The data set covers 7 gold-doped crystals. For each of them the change in volume per atom, substitution energy and distance to the site's neighbours were calculated in MACE with MACE-MPA-0, and the results are listed in the table.

| crystal | crystal structure | defect | change in volume (%) | substitution energy (eV) | mean distance to neighbours (Å) |
|---|---|---|---|---|---|
| Co3Ni2Si10 | C2/m | Au-doped, cell of 30 atoms | 3.1 | 2.46 | 2.546 |
| Mg3ZnO4 | Cmmm | Au-doped, cell of 32 atoms | 2.9 | 4.69 | 2.339 |
| Al6Co | I4/mmm | Au-doped, cell of 35 atoms | 2.4 | 0.91 | 2.618 |
| Ga2Pt | antifluorite | Au-doped, cell of 24 atoms | 1.1 | 0.97 | 2.677 |
| AlCu3Pt4 | I4/mmm | Au-doped, cell of 32 atoms | 0.6 | 0.48 | 2.742 |
| Pt | hcp | Au-doped, cell of 36 atoms | 0.3 | 0.25 | 2.840 |
| LiMg2Pt | R-3m | Au-doped, +2% biaxial strain in the (111) plane, cell of 32 atoms | 0.1 | -0.38 | 2.799 |

The change in volume per atom ranges from 0.1 % for Au-doped LiMg2Pt up to 3.1 % for Au-doped Co3Ni2Si10. Across the table, crystals with a larger distance to the site's neighbours tend to have a smaller change in volume per atom, although the trend is not strict. One departure from this trend is Au-doped Co3Ni2Si10: its distance to the site's neighbours of 2.546 Å is larger than that of Au-doped Mg3ZnO4 (2.339 Å), yet its change in volume per atom, 3.1 %, is larger than the 2.9 % of Au-doped Mg3ZnO4. For the 4 crystals that contain platinum, the mean change in volume per atom comes to 0.5 %, against 2.8 % for the other entries.

The energies listed for the defects assume that the defects are neutral and that atoms are exchanged with the pure elements.